The substitution energy and maximum gap near the Fermi level of 15 point defects in crystals that contain sulfur were determined by PBE+D3(BJ) calculations in the unnamed plane-wave code and are presented below.

```
crystal      crystal structure                                                                defect  substitution energy (eV)  max. gap near the Fermi level (eV)
SiS2                      Ibam                                            Al-doped, cell of 48 atoms                      0.35                               2.539
SnS2                 CdI2 type  Al-doped, −1.6% biaxial strain in the (0001) plane, cell of 54 atoms                     -0.40                               1.290
WS2                        R3m                                            Cl-doped, cell of 48 atoms                      1.75                               0.852
Al4Se3S                   P3m1                                            Ge-doped, cell of 32 atoms                      1.54                               0.805
GaS                       R-3m  Zn-doped, +2.4% biaxial strain in the (0001) plane, cell of 28 atoms                      0.67                               0.754
W2Se3S                    P3m1                                             V-doped, cell of 24 atoms                     -0.29                               0.634
HfS2                 CdI2 type                                            Ti-doped, cell of 27 atoms                      0.98                               0.615
WSeS                      P3m1                                            Cl-doped, cell of 36 atoms                      1.09                               0.530
W3MoS8                    Imm2                                            Re-doped, cell of 24 atoms                      1.68                               0.469
Hf2SeS3                   P3m1                                            Lu-doped, cell of 24 atoms                      0.31                               0.458
In4Se3S                   P3m1                                             I-doped, cell of 32 atoms                      0.83                               0.410
BiSb3Te4S2                 R3m                                            Se-doped, cell of 30 atoms                      0.11                               0.398
Mo4Te3Se2S3                 Cm                                            Sb-doped, cell of 24 atoms                      0.95                               0.327
SnSeS                     P3m1                                            Cl-doped, cell of 36 atoms                     -0.42                               0.316
TiSnSe2S2                 P3m1                                            Sb-doped, cell of 24 atoms                      2.97                               0.262
```

The maximum gap near the Fermi level ranges from 0.262 eV for Sb-doped TiSnSe2S2 to 2.539 eV for Al-doped SiS2. A comparison of the substitution energy with the maximum gap near the Fermi level yields no discernible pattern across this set. The 8 crystals that contain selenium have a mean maximum gap near the Fermi level of 0.468 eV, compared with 0.988 eV for the remaining entries.

The defects considered are neutral. Their energies are given for atoms exchanged with the pure elements.